**Computed mean nearest-neighbour distance, shear modulus, density and bulk modulus of crystals of space group Cm**

This table gives the mean nearest-neighbour distance, shear modulus, density and bulk modulus of 16 crystals of space group Cm. The values are results of calculations with SevenNet-0 in SevenNet 0.13.0.

```
crystal,mean nearest-neighbour distance (Å),shear modulus (GPa),density (g/cm³),bulk modulus (GPa)
In4Ni3Cu2Ag2Pd5,2.72,24.68,9.97,129
CoNiCuRh,2.49,60.10,9.75,205
AlWB3,2.02,78.78,7.85,221
ZnIn4SnN6,2.11,51.53,6.54,120
TiMoCN,2.04,51.69,6.44,237
Ta2VMoO8,1.93,36.50,6.34,138
TaVCdO6,1.87,39.16,6.19,99
MgZnHgTe3,2.76,11.73,5.56,37
AlGa2InO6,1.90,57.24,5.46,145
ZnCd2HgS4,2.46,17.09,5.16,54
ScAlGaInSe6,2.54,11.44,5.04,35
Cd7HgS8,2.58,13.23,4.89,51
Ga2SiGeO7,1.72,53.37,4.62,127
Ti2Al3Cu,2.65,26.69,4.35,110
Mg3ZnCdO5,2.02,38.67,4.18,111
AlGa4P4N,2.23,29.44,3.85,72
```

Of all entries, AlWB3 has the highest shear modulus (78.78 GPa). At the other end stands ScAlGaInSe6, with 11.44 GPa. A trend is visible. Crystals with a higher shear modulus mostly show a higher bulk modulus. Not every pair follows this. TaVCdO6 has a shear modulus of 39.16 GPa, and In4Ni3Cu2Ag2Pd5 one of 24.68 GPa. The bulk modulus of TaVCdO6 is lower, however, at 99 GPa compared with 129 GPa. The same holds for ZnIn4SnN6 and Ta2VMoO8. The shear modulus of ZnIn4SnN6 is 51.53 GPa, and that of Ta2VMoO8 is 36.50 GPa. Thus ZnIn4SnN6 has the higher shear modulus. Its bulk modulus of 120 GPa is nevertheless lower than the 138 GPa of Ta2VMoO8. A similar shear modulus does not imply a similar bulk modulus. For ZnIn4SnN6 the values are 51.53 GPa and 120 GPa. For TiMoCN they are 51.69 GPa and 237 GPa.